For 8 crystals that contain tungsten I calculated the mean nearest-neighbour distance and density with PBE, using VASP, and collected the results in the table below. Keep in mind that the mean atomic mass comes from the formula, not from the calculations.

```
crystal     structure  mean nearest-neighbour distance (Å)  mean atomic mass (u)  density (g/cm³)
VW4N5           P-6m2                                2.165                    86           14.138
W2Mo5            C2/m                                2.741                   121           12.634
Al2W2BiSb        Amm2                                2.803                   125           11.489
Ti2W2CN          Imm2                                2.053                    82           10.734
TiW3Si8          Immm                                2.623                    69            8.280
Zr3Co2WSi3       Amm2                                2.524                    73            7.822
VW2MoSi8         P2/m                                2.582                    62            7.599
Al5AgWMo       P4/mmm                                2.741                    65            6.964
```

There is no clear trend linking mean atomic mass and mean nearest-neighbour distance among the entries here.

With PBE, expect volumes a bit larger than measured and, as a consequence, densities a bit too low.